For 11 crystals of space group Amm2, the density and mean nearest-neighbour distance were calculated with LDA using SIESTA and are given below. No calculation is involved in the mean atomic mass, which is given by the formula of each crystal.

```
crystal     density (g/cm³)  mean nearest-neighbour distance (Å)  mean atomic mass (u)
Ta2NbW3              17.199                               2.7188                   168
IrRu5WMo             14.804                               2.6562                   122
Sn2SeS                5.973                               2.6749                    87
Ge7Sn                 5.087                               2.4784                    78
VW2CN2               13.338                               2.1230                    76
TaCuS3                6.749                               2.3094                    68
NbWO5                 6.453                               1.8919                    51
TaNbO5                6.226                               1.9184                    51
Ti3VSi8               4.337                               2.4575                    35
Al4SiSnO10            4.320                               1.8196                    26
TiPN3                 3.187                               1.6984                    24
```

As a rule, crystals whose mean atomic mass is higher also have a higher density. An exception is formed by Sn2SeS and TaCuS3: Sn2SeS has the higher mean atomic mass (87 u against 68 u), yet its density is lower (5.973 g/cm³ against 6.749 g/cm³).

The lower density of Sn2SeS compared with TaCuS3, despite its heavier atoms, is explained by the greater volume per atom, 24.2 Å³ against 16.8 Å³. With 17.199 g/cm³, the density of Ta2NbW3 is the highest in the table. That of TiPN3, 3.187 g/cm³, is the lowest.

The volumes given by LDA tend to fall slightly short of measured values. As a result, densities come out slightly too high.